### Calculated outward shift of the neighbours, maximum gap near the Fermi level and defect formation energy of point defects in crystals that contain arsenic

For 7 point defects in crystals that contain arsenic, the outward shift of the neighbours, maximum gap near the Fermi level and defect formation energy listed here come from calculations with PBE, carried out in GPAW.

```
crystal	crystal structure	defect	mean outward shift of neighbours (Å)	max. gap near the Fermi level (eV)	defect formation energy (eV)
AlGa4As5	Cm	As vacancy (site 2 of 5), cell of 29 atoms	-0.24	0.497	3.4
AlAs	zinc blende	As vacancy, cell of 31 atoms	-0.23	1.105	3.2
Al8AsP7	Pmm2	P-on-Al antisite (site 1 of 6), cell of 32 atoms	0.03	0.591	2.8
Al2AsP	P-4m2	As-on-P antisite, cell of 32 atoms	0.07	1.286	0.3
GaIn3As4	P-43m	As-on-Ga antisite, cell of 32 atoms	0.10	0.353	1.7
AlGaInAs3	Cm	In-on-Ga antisite (site 2 of 2), cell of 24 atoms	0.11	0.258	0.3
GaAlAs2	R3m	As-on-Ga antisite, cell of 28 atoms	0.12	0.629	1.9
```

At one end of the range stands the As-on-Ga antisite in GaAlAs2, whose outward shift of the neighbours of 0.12 Å is the largest here. At the other end is the As vacancy in AlGa4As5, with -0.24 Å. The defect formation energy and the outward shift of the neighbours tend to pull in opposite directions: where the defect formation energy is higher, the outward shift of the neighbours is usually smaller. The As-on-Ga antisite in GaAlAs2 and the As-on-P antisite in Al2AsP go against the tendency: the As-on-Ga antisite in GaAlAs2 has the higher defect formation energy of the two (1.9 eV against 0.3 eV), while its outward shift of the neighbours is larger (0.12 Å against 0.07 Å).